# Defect formation energy and maximum shift of a host atom of point defects in crystals that contain selenium

The table below lists defect formation energy and maximum shift of a host atom for 15 point defects in crystals that contain selenium, calculated with SevenNet-l3i5+D3(BJ) in SevenNet 0.13.0.

```
crystal       crystal structure                                                                       defect  defect formation energy (eV)  max. shift of a host atom (Å)
WMoSe2S2                     Pm                    W-on-Mo antisite (next to 1 S and 5 Se), cell of 24 atoms                           0.3                          0.013
ZrHf3Se3S5                   Cm                   Zr-on-Hf antisite (next to 5 S and 1 Se), cell of 24 atoms                           0.2                          0.029
Mo2Se3S                    P3m1                                           Se-on-S antisite, cell of 24 atoms                           0.4                          0.036
W2Se3S                   Pmn2_1                                   Se vacancy (site 3 of 3), cell of 23 atoms                           2.6                          0.054
WSe2                   P6_3/mmc        W vacancy, +0.8% biaxial strain in the (0001) plane, cell of 23 atoms                           1.3                          0.080
Mg3HgSe2S2                 Pmm2                   S-on-Se antisite (next to 2 Hg and 2 Mg), cell of 32 atoms                          -0.4                          0.107
Zr3Se4S2                  P-3m1                                  Zr vacancy (next to 6 Se), cell of 35 atoms                           6.9                          0.118
BiSbTe2Se                    P1                            Bi-on-Se antisite (3-fold site), cell of 30 atoms                           0.8                          0.168
Bi3Sb3Te4Se2               P3m1                                   Sb vacancy (site 1 of 3), cell of 35 atoms                           0.9                          0.216
Ga3InTe2Se2                P3m1                                            Ga interstitial, cell of 33 atoms                           0.6                          0.248
Zn6TeSe4S                  P3m1                                             F interstitial, cell of 37 atoms                          -2.2                          0.280
Zn4Hg2SeS5                  R3m                          Hg vacancy (next to 3 S and 1 Se), cell of 35 atoms                           1.8                          0.397
Sn3SeS5                    P3m1                                            Sn interstitial, cell of 37 atoms                           0.3                          0.415
InSe                   P6_3/mmc  Se interstitial, −4.5% biaxial strain in the (0001) plane, cell of 33 atoms                           1.0                          1.015
Se                       P3_221                                            Se interstitial, cell of 28 atoms                           1.0                          1.063
```

Of all entries, the Zr vacancy in Zr3Se4S2 shows the highest defect formation energy and the F interstitial in Zn6TeSe4S the lowest: 6.9 eV against -2.2 eV. Knowing maximum shift of a host atom gives no clear indication of defect formation energy for these crystals.

Defect energies are given for neutral defects, with atoms exchanged with the pure elements.